## Values of maximum atomic spin moment, volume per atom and formation energy for a set of crystals of three elements

Here are 11 crystals of three elements with their maximum atomic spin moment, volume per atom and formation energy, calculated with PBE using VASP. Unlike the other columns, the mean atomic mass is simply worked out from the formula.

```
crystal,max. spin moment of an atom (μB),mean atomic mass (u),volume per atom (Å³),formation energy (eV/atom)
CsMn2Bi2 (I4/mmm),3.96,132.15,33.77,0.094
YFeTe3 (cubic perovskite),2.30,105.51,27.50,-0.134
ScVSi (Pnma),0.00,41.33,16.56,-0.580
Cd2Ni4Si7 (C2/m),0.00,50.48,14.76,-0.242
Ni3Si4Ge3 (Im-3m),0.00,50.63,14.39,-0.110
MnNi2Sb (Heusler),3.58,73.52,13.93,-0.127
Na4RuO4 (I4/m),1.29,28.56,13.72,-1.307
CoNi2Pd (I4/mmm),1.87,70.68,12.11,0.044
Cr6Fe6B (Fd-3m),0.99,50.60,10.95,0.134
VCrC (P2_12_12),0.00,38.32,10.34,-0.312
Mn20W3C6 (Fm-3m),0.95,59.39,10.02,-0.056
```

On average, the maximum atomic spin moment is 2.83 μB for the 3 crystals that contain manganese and 0.81 μB for the others. Broadly speaking, a crystal with a larger maximum atomic spin moment also has a higher mean atomic mass, but the pattern is not strict. Na4RuO4 doesn't follow this. Its maximum atomic spin moment is larger than that of Ni3Si4Ge3 (1.29 μB against 0.00 μB), yet its mean atomic mass, 28.56 u, is lower than the 50.63 u of Ni3Si4Ge3.